# Minimum direct gaps for a set of crystals of three elements

This table records the minimum direct gaps calculated for 10 crystals of three elements. ABINIT was used with revPBE throughout. Structural relaxation had been done beforehand with PBEsol. The mean atomic mass was obtained from the formula of each crystal, not from the calculations.

\begin{tabular}{lrrr}
\hline
crystal & structure & mean atomic mass (u) & minimum direct gap (eV) \\
\hline
Na2PdC2 & P-3m1 & 35 & 0.9 \\
TiSiC2 & P6\_3mc & 25 & 1.0 \\
Rb2PdC2 & P-3m1 & 60 & 1.6 \\
BC2N & Pmm2 & 12 & 2.0 \\
SnPbO3 & P4mm & 75 & 2.2 \\
TaAgO3 & cubic perovskite & 67 & 2.3 \\
Mg2OsH6 & Fm-3m & 27 & 3.4 \\
K2SiO3 & Cmc2\_1 & 26 & 4.3 \\
LaYO3 & P3m1 & 55 & 4.5 \\
NaClO3 & P2\_13 & 21 & 5.7 \\
\hline
\end{tabular}

The mean atomic masses did not follow the minimum direct gaps in any clear way. The minimum direct gap ranged from 0.9 eV for Na2PdC2 to 5.7 eV for NaClO3. Splitting the table into the 4 crystals that contain carbon and the rest gave mean minimum direct gaps of 1.4 eV and 3.7 eV.